Calculated values (r2SCAN, the unnamed code) of the outward shift of the neighbours and maximum shift of a host atom for 10 point defects in crystals that contain bismuth follow.

| crystal | crystal structure | defect | mean outward shift of neighbours (Å) | max. shift of a host atom (Å) |
|---|---|---|---|---|
| Bi5SbTe9 | – | Te vacancy (site 7 of 9), sheet, cell of 29 atoms | -0.116 | 0.44 |
| IrBiO4 | C2/c | O vacancy (2-fold site), cell of 35 atoms | 0.142 | 0.14 |
| Bi4Sb2Te9 | – | Bi-on-Sb antisite, sheet, cell of 30 atoms | 0.053 | 0.10 |
| La4BiSb3 | Pm-3m | La vacancy (next to 2 Bi and 4 Sb), cell of 31 atoms | 0.029 | 0.06 |
| CuBi | NiAs type | Bi vacancy, cell of 31 atoms | 0.053 | 0.11 |
| MoBiF6 | R-3 | Mo-on-Bi antisite, cell of 32 atoms | -0.186 | 0.28 |
| RuBi6O12 | R-3 | O vacancy (next to 2 Bi), cell of 37 atoms | 0.213 | 0.35 |
| YPtBi | half-Heusler | Y vacancy, cell of 23 atoms | 0.074 | 0.10 |
| ScBiSb2Te6 | – | Te vacancy (site 2 of 6), sheet, cell of 19 atoms | -0.016 | 0.28 |
| GaInBiAs | R3m | As-on-Bi antisite, cell of 28 atoms | -0.196 | 0.20 |

Here maximum shift of a host atom and outward shift of the neighbours vary without a clear connection. The largest maximum shift of a host atom in the table belongs to the Te vacancy in Bi5SbTe9 (0.44 Å), the smallest to the La vacancy in La4BiSb3 (0.06 Å).